Debye temperature and elastic constant C11 of crystals of three elements

With PBE in the unnamed plane-wave code, the Debye temperature and elastic constant C11 were calculated for 13 crystals of three elements. The table collects the results. Mean atomic masses are derived from the formulas and do not come from the calculations.

| crystal | elastic Debye temperature (K) | C11 (GPa) | mean atomic mass (u) |
|---|---|---|---|
| LuPtBi (half-Heusler) | 201.46 | 144 | 193.0 |
| CdPbSe2 (R-3m) | 189.09 | 80 | 119.4 |
| AlGa3Sb4 (P-4m2) | 251.85 | 86 | 90.4 |
| Ga7Sb3P4 (R3) | 329.34 | 119 | 69.8 |
| CdCo6Ge6 (P6/mmm) | 386.56 | 263 | 69.4 |
| ZnAl2Se4 (I-4) | 272.72 | 57 | 62.2 |
| NbSn3S8 (R-3m) | 254.05 | 57 | 58.8 |
| K2WCl6 (Fm-3m) | 148.59 | 18 | 52.7 |
| Ti2CoSi (F-43m) | 450.57 | 231 | 45.7 |
| AlGa3P4 (P-4m2) | 448.45 | 154 | 45.0 |
| CuScO2 (P6_3/mmc) | 459.06 | 204 | 35.1 |
| Sc2ZnO4 (spinel) | 603.10 | 225 | 31.3 |
| GaAlN2 (P-4m2) | 721.10 | 366 | 31.2 |

At the top end of the elastic constant C11 range stands GaAlN2 with 366 GPa. The bottom end is K2WCl6 with 18 GPa. As a tendency, Debye temperature and elastic constant C11 rise together. Entries with a higher Debye temperature generally show a higher elastic constant C11. One exception is ZnAl2Se4: its Debye temperature is higher than that of LuPtBi (272.72 K against 201.46 K), yet its elastic constant C11 is lower, at 57 GPa against 144 GPa.